The band gap and formation energy of 18 crystals that contain oxygen fill the table below. None of these numbers is measured. VASP 6.6.1 computes them all with PBEsol.

```
crystal              band gap (eV)  formation energy (eV/atom)
LaCdPO (R-3m)                  1.3                      -1.838
SnPbBi2Cl2O4 (Amm2)            1.3                      -1.342
TiCdSO2 (P4/mmm)               0.0                      -1.759
Ca2Hf2S3O3 (Fmm2)              1.6                      -2.599
ScAlGa2O6 (P4/mmm)             0.0                      -1.572
NaZnO4 (P2/m)                  0.0                      -0.787
SiO2 (P6_522)                  5.7                      -2.877
KYHf2O6 (I-42m)                4.1                      -3.344
Ba2CuCl2O2 (I4/mmm)            0.0                      -2.158
NbRuO4 (I-4m2)                 0.0                      -1.843
ZrRuPb2O6 (Amm2)               0.0                      -1.772
BaGa2SnO6 (P4/mmm)             0.0                      -1.708
HfRu2PbO6 (P4/mmm)             0.0                      -1.283
In3IO4 (P4/mmm)                0.0                      -1.218
BaSr2Sn3O9 (P-3m1)             1.1                      -2.317
Mg3Zr2O7 (I4/mmm)              0.8                      -2.602
ZrWO5 (Pmn2_1)                 1.0                      -2.661
CaLa2HfO6 (P2_1/c)             4.4                      -3.527
```

The table shows an opposing tendency: a larger band gap usually goes with a lower formation energy. With a band gap of 1.3 eV, SnPbBi2Cl2O4 outranks Ba2CuCl2O2 at 0.0 eV. Its formation energy, however, comes out higher: -1.342 eV/atom for SnPbBi2Cl2O4 against -2.158 eV/atom for Ba2CuCl2O2. The 4 crystals that contain hafnium have a mean formation energy of -2.688 eV/atom, while the others average -1.890 eV/atom.